Exercise: comparing maximum shift of a host atom and outward shift of the neighbours across point defects in crystals that contain gallium

We start from a table of 11 point defects in crystals that contain gallium. The columns give the maximum shift of a host atom and outward shift of the neighbours, which were obtained from PBEsol calculations run in VASP 6.6.1.

```
crystal	crystal structure	defect	max. shift of a host atom (Å)	mean outward shift of neighbours (Å)
Al5GaN6	P31m	N vacancy (site 1 of 3), cell of 35 atoms	0.074	-0.045
Al3GaSb2As2	Amm2	As-on-Al antisite (site 2 of 2), cell of 32 atoms	0.160	0.104
Ga2Cu2SeS3	C2	Cu-on-Ga antisite, cell of 32 atoms	0.090	-0.043
GaInN2	P3m1	N-on-Ga antisite, cell of 36 atoms	0.318	0.113
Al2GaIn3N6	P3m1	Al-on-In antisite (site 2 of 3), cell of 36 atoms	0.228	-0.209
GaRu3	P6_3/mmc	Ru-on-Ga antisite, cell of 24 atoms	0.058	-0.017
AlGa2In2As5	R3m	In-on-As antisite (site 2 of 5), cell of 30 atoms	0.283	0.103
AlGaSbAs	Pm	Al-on-As antisite (site 1 of 4), cell of 32 atoms	0.088	0.033
GaRu	P4/mmm	Ru vacancy, −1.5% biaxial strain in the (001) plane, cell of 31 atoms	0.031	-0.030
Al2GaN3	P6_3mc	N vacancy (next to 3 Al and 1 Ga), cell of 47 atoms	0.135	-0.041
AlGa3Sb4	Amm2	Al vacancy, cell of 31 atoms	0.388	-0.370
```

The maximum shift of a host atom and the outward shift of the neighbours do not seem to follow each other here in any clear way.